# Computed lattice parameter a and Fermi velocity for crystals of space group F-43m

Calculations with PBEsol in SIESTA gave the lattice parameter a and Fermi velocity of 13 crystals of space group F-43m, which are collected in the table below.

```
crystal   a (Å)  mean Fermi velocity (×10⁵ m/s)
Li2AlRh   5.963                             7.9
Li2GaPt   6.013                             8.7
Li2AlPt   6.025                             8.7
Ni2AgSn   6.153                             5.7
Ni2AuSn   6.178                             5.8
Li2CuSn   6.234                            10.2
Li2AuSn   6.465                            10.8
Li2AgSn   6.492                            10.3
Ag2AuGe   6.495                            10.5
Ag2AuSn   6.681                            10.6
MgHfTlAg  6.855                             5.6
Na2AuSn   6.965                             7.6
KMg2Ga    7.432                             6.2
```

The highest Fermi velocity in the table was that of Li2AuSn (10.8 ×10⁵ m/s), and the lowest was that of MgHfTlAg (5.6 ×10⁵ m/s). The lattice parameter a and the Fermi velocity did not appear to be related in any clear way for these crystals. Each step down the group in the series Li2CuSn 10.2 ×10⁵ m/s, Li2AgSn 10.3 ×10⁵ m/s, Li2AuSn 10.8 ×10⁵ m/s brought an increase in the Fermi velocity.